### Table of density of states near the Fermi level and lattice parameter a for crystals of space group P2/m that contain tellurium

In the following table, 17 crystals of space group P2/m that contain tellurium are compared by their density of states near the Fermi level and lattice parameter a, as calculated with rev-vdW-DF2 in VASP 6.6.1.

```json
[
  {"crystal": "PdPtTe4", "DOS within 0.2 eV of the Fermi level (states/eV per atom)": 0.462, "a (Å)": 5.205},
  {"crystal": "CoAgTe4", "DOS within 0.2 eV of the Fermi level (states/eV per atom)": 0.572, "a (Å)": 5.205},
  {"crystal": "PtSnTe2S2", "DOS within 0.2 eV of the Fermi level (states/eV per atom)": 0.227, "a (Å)": 5.749},
  {"crystal": "PtWTe4", "DOS within 0.2 eV of the Fermi level (states/eV per atom)": 0.620, "a (Å)": 5.857},
  {"crystal": "PtWTe2Se2", "DOS within 0.2 eV of the Fermi level (states/eV per atom)": 0.601, "a (Å)": 5.874},
  {"crystal": "ReSnTe4", "DOS within 0.2 eV of the Fermi level (states/eV per atom)": 0.491, "a (Å)": 6.049},
  {"crystal": "NbPtTe2Se2", "DOS within 0.2 eV of the Fermi level (states/eV per atom)": 0.709, "a (Å)": 6.087},
  {"crystal": "TaPtTe2S2", "DOS within 0.2 eV of the Fermi level (states/eV per atom)": 0.546, "a (Å)": 6.110},
  {"crystal": "MoSnTe4", "DOS within 0.2 eV of the Fermi level (states/eV per atom)": 0.659, "a (Å)": 6.143},
  {"crystal": "NbFeTe4", "DOS within 0.2 eV of the Fermi level (states/eV per atom)": 0.549, "a (Å)": 6.159},
  {"crystal": "HfPtTe2Se2", "DOS within 0.2 eV of the Fermi level (states/eV per atom)": 0.311, "a (Å)": 6.196},
  {"crystal": "HfMoTe2Se2", "DOS within 0.2 eV of the Fermi level (states/eV per atom)": 0.666, "a (Å)": 6.203},
  {"crystal": "WSnTe4", "DOS within 0.2 eV of the Fermi level (states/eV per atom)": 0.519, "a (Å)": 6.210},
  {"crystal": "ZrPdTe4", "DOS within 0.2 eV of the Fermi level (states/eV per atom)": 0.552, "a (Å)": 6.313},
  {"crystal": "HfSnTe2S2", "DOS within 0.2 eV of the Fermi level (states/eV per atom)": 0.243, "a (Å)": 6.404},
  {"crystal": "HfWTe4", "DOS within 0.2 eV of the Fermi level (states/eV per atom)": 0.622, "a (Å)": 6.435},
  {"crystal": "InSbTe3", "DOS within 0.2 eV of the Fermi level (states/eV per atom)": 0.330, "a (Å)": 7.428}
]
```

A similar lattice parameter a, 6.143 Å for MoSnTe4 and 6.196 Å for HfPtTe2Se2, does not imply a similar density of states near the Fermi level here, since the values are 0.659 states/eV per atom and 0.311 states/eV per atom. The lattice parameter a and the density of states near the Fermi level of these crystals show no evident connection.